## Calculated ionisation energy, electron affinity and band gap for films with (001) faces

This page lists the ionisation energy, electron affinity and band gap of 20 films with (001) faces. I calculated all values with r2SCAN in the unnamed code. All structures come from an earlier relaxation with PBEsol.

| crystal | crystal structure | film | ionisation energy (eV) | electron affinity (eV) | band gap (eV) |
|---|---|---|---|---|---|
| SrNiO2(001) | Cmcm | 7.4 Å | 3.227 | 2.59 | 0.634 |
| BeInN(001) | Cmce | 5.0 Å | 4.278 | 3.29 | 0.990 |
| Ge(001) | Cmcm | 19.8 Å, H-capped | 4.326 | 3.84 | 0.482 |
| HfVO4(001) | P2_1/c | 15.3 Å | 4.466 | 4.30 | 0.166 |
| GeTe(001) | P4/nmm | 8.8 Å | 4.539 | 4.01 | 0.528 |
| Ti3O5(001) | Cmcm | 5.0 Å | 4.875 | 3.67 | 1.206 |
| SiGe(001) | C2/c | 11.1 Å, H-capped | 4.959 | 3.61 | 1.351 |
| TaInSe2S2(001) | P2_1/c | 9.5 Å | 4.995 | 4.74 | 0.258 |
| NiP2(001) | Pa-3 | 5.4 Å | 5.108 | 4.79 | 0.322 |
| HfSe2(001) | P2_1/c | 12.9 Å | 5.566 | 4.33 | 1.236 |
| ZrS2(001) | P2_1/c | 15.6 Å | 5.639 | 4.41 | 1.226 |
| WPbS4(001) | I4_1/a | 3.9 Å | 6.163 | 4.85 | 1.314 |
| Zn2Sn2SO5(001) | – | 12 Å, S at the surface | 6.213 | 5.56 | 0.653 |
| HfTiO4(001) | C2/m | 14.4 Å | 6.463 | 3.41 | 3.055 |
| SnO2(001) | rutile | 8.0 Å | 6.764 | 5.65 | 1.118 |
| NiWO4(001) | P2/c | 9.8 Å | 6.853 | 5.26 | 1.595 |
| Hf2SeO3(001) | – | 10 Å, Se at the surface | 6.924 | 4.28 | 2.644 |
| Hf2SO3(001) | – | 10 Å, S at the surface | 7.289 | 4.19 | 3.099 |
| HfGeO4(001) | I4_1/a | 10.5 Å | 7.907 | 3.48 | 4.426 |
| ZnSnO3(001) | – | 12 Å, O at the surface | 8.129 | 5.94 | 2.193 |

The highest ionisation energy in the table belongs to ZnSnO3(001) (8.129 eV), the lowest to SrNiO2(001) (3.227 eV). Sorting by band gap puts the crystals roughly, but not exactly, in order of rising ionisation energy.

One exception is BeInN(001): its band gap is larger than that of TaInSe2S2(001) (0.990 eV against 0.258 eV), yet its ionisation energy is lower (4.278 eV against 4.995 eV). Averaged over the 3 crystals that contain tin, the ionisation energy is 7.035 eV, against 5.505 eV for the rest.